Ionisation energy, mean nearest-neighbour distance, surface energy and electron affinity of films with (010) faces that contain nitrogen: calculated values

The table lists the ionisation energy, mean nearest-neighbour distance, surface energy and electron affinity of 10 films with (010) faces that contain nitrogen, which I calculated with r2SCAN in VASP.

```
crystal         crystal structure    film  ionisation energy (eV)  mean nearest-neighbour distance (Å)  surface energy (J/m²)  electron affinity (eV)
Si2N2O(010)                Cmc2_1   5.5 Å                   6.566                                1.627                    2.3                     3.4
Ge2SiN4(010)               P2_1/m   4.5 Å                   6.191                                1.726                    2.6                     5.4
Al2PN(010)                     Cm   5.2 Å                   5.680                                1.951                    1.3                     3.6
Al2GaInN4(010)                 Cm   4.8 Å                   5.439                                1.871                    2.0                     4.0
ScInN2(010)                Pmc2_1   6.1 Å                   5.380                                2.053                    1.4                     3.9
MgCd2C3N6(010)               C2/m  15.5 Å                   5.056                                1.487                    0.6                     2.4
AlGaIn4N6(010)                 Cm   5.1 Å                   4.933                                1.982                    1.7                     4.4
Al3AsPN(010)                 Imm2   7.4 Å                   4.900                                2.113                    0.8                     3.8
Sc3AlInN5(010)               Imm2   6.7 Å                   4.075                                2.168                    1.2                     2.7
YScN2(010)                   C2/m   5.0 Å                   2.824                                2.224                    2.8                     2.8
```

- The mean nearest-neighbour distance and the ionisation energy tend to run against each other: a larger mean nearest-neighbour distance mostly comes with a lower ionisation energy.
- Al2PN(010) and MgCd2C3N6(010) go against this. Al2PN(010) has the larger mean nearest-neighbour distance of the two (1.951 Å against 1.487 Å), but its ionisation energy of 5.680 eV is higher than the 5.056 eV of MgCd2C3N6(010).
- At the top of the range in ionisation energy is Si2N2O(010) with 6.566 eV, at the bottom YScN2(010) with 2.824 eV.
- Split by whether they contain scandium, the crystals give mean ionisation energies of 4.093 eV (the 3 that do) and 5.538 eV (the rest).